The table below lists the defect formation energy and density of states near the Fermi level of 9 point defects in crystals that contain nitrogen, all calculated with PBE in SIESTA.

| crystal | crystal structure | defect | defect formation energy (eV) | DOS within 0.4 eV of the Fermi level (states/eV per atom) |
|---|---|---|---|---|
| HfTi3CN3 | P4/mmm | N vacancy (next to 6 Ti), cell of 31 atoms | 2.648 | 0.34 |
| WMo3N4 | P-3m1 | Mo vacancy (site 2 of 2), cell of 31 atoms | −0.053 | 0.40 |
| ZrTiN2 | R-3m | Ti vacancy, cell of 27 atoms | 3.071 | 0.29 |
| In2CN | R-3m | N vacancy, cell of 27 atoms | −0.349 | 0.35 |
| Hf2CN | C2/m | Hf vacancy (site 1 of 3), cell of 23 atoms | 6.095 | 0.29 |
| NbV2N3 | P-6m2 | N interstitial, cell of 25 atoms | 4.535 | 0.30 |
| VN | P6_3/mmc | V vacancy (site 1 of 2), cell of 31 atoms | 1.737 | 0.54 |
| Hf3TiN4 | I4/mmm | Ti vacancy, cell of 31 atoms | 1.767 | 0.32 |
| TiN | rock salt | N interstitial, cell of 33 atoms | 4.513 | 0.39 |

The Hf vacancy in Hf2CN stands out with the highest defect formation energy in the table (6.095 eV), while the lowest defect formation energy belongs to the N vacancy in In2CN (−0.349 eV). If you sort the table by defect formation energy, you will find that a higher defect formation energy generally means a lower density of states near the Fermi level. Look at the N interstitial in TiN and the Ti vacancy in Hf3TiN4 to see that the rule is not strict: the N interstitial in TiN has a higher defect formation energy (4.513 eV against 1.767 eV), but a higher density of states near the Fermi level (0.39 states/eV per atom against 0.32 states/eV per atom). Each defect here is neutral, and its energy is counted for atoms exchanged with the pure elements.